# Results for crystals that contain silicon: minimum direct gaps

Below, the minimum direct gaps are listed for 6 crystals that contain silicon. These values were obtained from calculations with HSE06 in the unnamed plane-wave code. Structural relaxation had been carried out beforehand with rVV10. The mean atomic mass in the table was not calculated but follows from the formula of each crystal.

```
crystal,minimum direct gap (eV),mean atomic mass (u)
SiC (zinc blende),5.68,20
In2SiS3 (P-1),2.37,59
SiC (P6_3mc),4.15,20
SiGeP2 (P3m1),1.84,41
SiPbTeC (R3m),0.90,94
SiPbP2 (R3m),1.29,74
```

The minimum direct gap and the mean atomic mass broadly run in opposite directions: the crystals with a larger minimum direct gap mostly have a lower mean atomic mass. An exception is seen with In2SiS3 and SiGeP2: In2SiS3 has the larger minimum direct gap (2.37 eV against 1.84 eV), yet its mean atomic mass (59 u) is higher than that of SiGeP2 (41 u). The mean minimum direct gap is 3.58 eV among the 3 crystals that contain carbon and 1.83 eV among the others. The minimum direct gap is largest for SiC (zinc blende) (5.68 eV) and smallest for SiPbTeC (0.90 eV).